### Results: density of states near the Fermi level and work function for films that contain aluminium

This table holds the density of states near the Fermi level and work function of 14 films that contain aluminium, calculated with LDA in VASP 6.6.1. I did not relax the structures with the method used for these numbers. They were relaxed with PBEsol first.

```
crystal         crystal structure                     film  DOS within 0.2 eV of the Fermi level (states/eV per atom)  work function (eV)
Zr3Al(111)             Cu3Au type                   10.0 Å                                                       1.52               4.360
ScAl3(111)             Cu3Au type                    7.1 Å                                                       0.58               4.415
MgAl2Cu(001)                 Cmcm                   14.1 Å                                                       0.38               4.417
AlAu(001)                    Pnma                    9.4 Å                                                       0.33               4.533
TaAl3(100)                 I4/mmm                    7.7 Å                                                       0.53               4.558
AlAu2Sn(11-20)              P-6m2                    8.2 Å                                                       0.34               4.605
AlFe4Si2(001)                   –  10 Å, Si at the surface                                                       0.63               4.611
Al3CoCu(11-20)               P3m1                    8.1 Å                                                       0.49               4.836
Al2PN(11-20)                 R-3m                    7.8 Å                                                       0.27               4.845
TiAlRu2(110)              Heusler                   12.8 Å                                                       0.72               4.907
Al2RhRu(110)               P4/mmm                    8.4 Å                                                       0.65               4.981
Al4Ni3(001)                  C2/m                   18.6 Å                                                       0.39               4.986
Al3CoRhRu(010)               Amm2                   10.3 Å                                                       0.54               5.012
AlIr(110)               CsCl type                    6.3 Å                                                       0.54               5.255
```

- The density of states near the Fermi level and the work function do not appear to be related in any clear way here.
- Averaged over the 3 crystals that contain ruthenium, the work function is 4.967 eV. For the rest it is 4.675 eV.
- I get the largest work function for AlIr(110), at 5.255 eV, and the smallest work function for Zr3Al(111), at 4.360 eV.